## Calculated values: mean nearest-neighbour distance and formation energy of crystals of space group P6/mmm that contain bismuth

This table covers 6 crystals of space group P6/mmm that contain bismuth. Their mean nearest-neighbour distance and formation energy were obtained from calculations with r2SCAN in the unnamed plane-wave code. Unlike the other columns, the mean atomic mass derives from the formula rather than from the calculations.

| crystal | mean nearest-neighbour distance (Å) | formation energy (eV/atom) | mean atomic mass (u) |
|---|---|---|---|
| KBi4IO6 | 2.3533 | -1.22 | 91.5 |
| Zn2Bi | 2.7262 | 0.22 | 113.2 |
| Cd2Bi | 3.0461 | 0.16 | 144.6 |
| Mg2Bi | 3.0907 | 0.11 | 85.9 |
| In2Bi | 3.2225 | 0.11 | 146.2 |
| Pb2Bi | 3.3058 | 0.13 | 207.8 |

- Among the crystals listed, Pb2Bi has the largest mean nearest-neighbour distance, at 3.3058 Å, and KBi4IO6 the smallest mean nearest-neighbour distance, at 2.3533 Å.
- The mean atomic mass and the mean nearest-neighbour distance tend to rise together in this table.
- One departure from the trend concerns Zn2Bi and Mg2Bi. The mean atomic mass is 113.2 u for Zn2Bi and 85.9 u for Mg2Bi, while the mean nearest-neighbour distance is 2.7262 Å and 3.0907 Å respectively, so the mean nearest-neighbour distance of Zn2Bi is smaller.